This table holds the calculated minimum direct gaps of 12 crystals that contain magnesium. The calculations were done in Quantum ESPRESSO at the PBE+D3(BJ) level. Before these calculations, all structures were relaxed with PBEsol. The column with the mean atomic mass needs no calculation, since the formula alone determines it.

```
crystal	structure	mean atomic mass (u)	minimum direct gap (eV)
MgZn2CdSe4	Pm	73	1.323
Mg2Cd4Se3S3	P3m1	69	1.214
MgZnCd2Te4	P222_1	103	1.249
Li4MgGeO4	C2/m	19	1.145
MgCd3Se2S2	P3m1	73	0.947
MgZn3O4	P-4m2	36	1.267
Mg2Zn3O5	I-4m2	32	1.463
MgZn3Se2S2	P3m1	55	1.589
MgTe	wurtzite	76	2.506
MgZn2CdTe4	Pm	97	1.273
Mg6SbPN2	P4/mmm	33	1.282
MgZnO2	R-3m	30	3.007
```

MgZnO2 has the largest minimum direct gap of all entries (3.007 eV), while MgCd3Se2S2 has the smallest (0.947 eV). If you sort the crystals by minimum direct gap, the mean atomic mass does not rise or fall in any clear pattern.

Among the entries, 5 crystals contain cadmium. Their minimum direct gap averages 1.201 eV, and that of the other crystals 1.751 eV. Compare MgZnCd2Te4 and MgZn3O4: with a minimum direct gap of 1.249 eV and 1.267 eV, they are very close, yet the mean atomic mass is 103 u for one and 36 u for the other.